For 9 crystals of space group P6/mmm, the density of states near the Fermi level and formation energy were determined by calculation. The method was r2SCAN+SOC and the code was the unnamed code. The column for mean atomic mass is taken from the formula and is not a result of the calculations.

| crystal | DOS within 0.2 eV of the Fermi level (states/eV per atom) | mean atomic mass (u) | formation energy (eV/atom) |
|---|---|---|---|
| CeIr5 | 1.23 | 183.5 | −0.389 |
| YIr5 | 1.13 | 175.0 | −0.321 |
| LaCu2 | 0.59 | 88.7 | −0.202 |
| BaSi2 | 0.58 | 64.5 | −0.394 |
| LaPd2 | 0.55 | 117.2 | −0.779 |
| Al3Mo4 | 0.55 | 66.4 | −0.157 |
| Ti4Al3 | 0.53 | 38.9 | −0.409 |
| MoB2 | 0.47 | 39.2 | −0.271 |
| ZrB2 | 0.10 | 37.6 | −1.068 |

On the whole, the data show a positive tendency, with a higher mean atomic mass mostly found alongside a higher density of states near the Fermi level. One exception is BaSi2 relative to LaPd2. The density of states near the Fermi level is 0.58 states/eV per atom for BaSi2 and 0.55 states/eV per atom for LaPd2, but the mean atomic mass of BaSi2, 64.5 u, is lower than the 117.2 u of LaPd2. The density of states near the Fermi level is highest for CeIr5, at 1.23 states/eV per atom, and lowest for ZrB2, at 0.10 states/eV per atom.